Calculated effective hole mass, formation energy and mean nearest-neighbour distance for a set of crystals that contain bromine

The table below gives the effective hole mass, formation energy and mean nearest-neighbour distance of 11 crystals that contain bromine, all calculated with PBE+D3(BJ) in CP2K.

| crystal | structure | hole mass (mₑ) | formation energy (eV/atom) | mean nearest-neighbour distance (Å) |
|---|---|---|---|---|
| Cs3I2Br | C2/m | 1.19 | -1.916 | 3.851 |
| Cs5RbBr6 | P-3m1 | 1.73 | -2.083 | 3.607 |
| Cs2Pb2Br3Cl3 | Fmmm | 0.18 | -1.615 | 3.116 |
| Cs2Pb2BrCl5 | I4/mmm | 0.19 | -1.654 | 3.081 |
| RbAgBr2 | P-3m1 | 1.15 | -1.168 | 3.051 |
| KNa2SbBr6 | P4/m | 0.47 | -1.284 | 2.931 |
| BiSbBr6 | C2 | 1.72 | -0.920 | 2.855 |
| K6IBrO2 | P4/mmm | 1.23 | -1.461 | 2.823 |
| Na4MgTe2BrCl | I4mm | 0.51 | -1.234 | 2.778 |
| Mg2SnBr6 | C2/m | 0.87 | -1.432 | 2.737 |
| AlAgBr2Cl2 | Cm | 1.54 | -1.126 | 2.457 |

The mean nearest-neighbour distance is largest for Cs3I2Br (3.851 Å) and smallest for AlAgBr2Cl2 (2.457 Å). Crystals with a larger mean nearest-neighbour distance mostly have a lower formation energy, though not without exceptions. RbAgBr2 and K6IBrO2 go against this. The mean nearest-neighbour distance of RbAgBr2 is larger (3.051 Å against 2.823 Å), but its formation energy is higher (-1.168 eV/atom against -1.461 eV/atom). BiSbBr6 and K6IBrO2 show that a similar mean nearest-neighbour distance need not mean a similar formation energy: 2.855 Å and 2.823 Å, but -0.920 eV/atom and -1.461 eV/atom.